Using UPET with PET-OMAD-S, I calculated the density, bulk modulus and shear modulus of 7 crystals of space group I4/mmm that contain silicon, and these are the values.

| crystal | density (g/cm³) | bulk modulus (GPa) | shear modulus (GPa) |
|---|---|---|---|
| SrCd2Si2 | 5.6 | 60.3 | 27 |
| Si | 2.2 | 82.9 | 36 |
| CaNi2Si2 | 4.8 | 108.0 | 52 |
| ZrPt2Si2 | 11.4 | 187.2 | 55 |
| LaNi2Si2 | 6.6 | 118.0 | 58 |
| ZrPd2Si2 | 7.7 | 167.4 | 60 |
| ZrNi2Si2 | 6.6 | 167.6 | 67 |

The density and the bulk modulus tend to go together: a higher density mostly comes with a higher bulk modulus. This does not hold for SrCd2Si2 and Si. With 5.6 g/cm³ against 2.2 g/cm³, SrCd2Si2 has the higher density, yet its bulk modulus is lower: 60.3 GPa against 82.9 GPa. The 3 crystals that contain zirconium have a mean bulk modulus of 174.1 GPa, the others one of 92.3 GPa.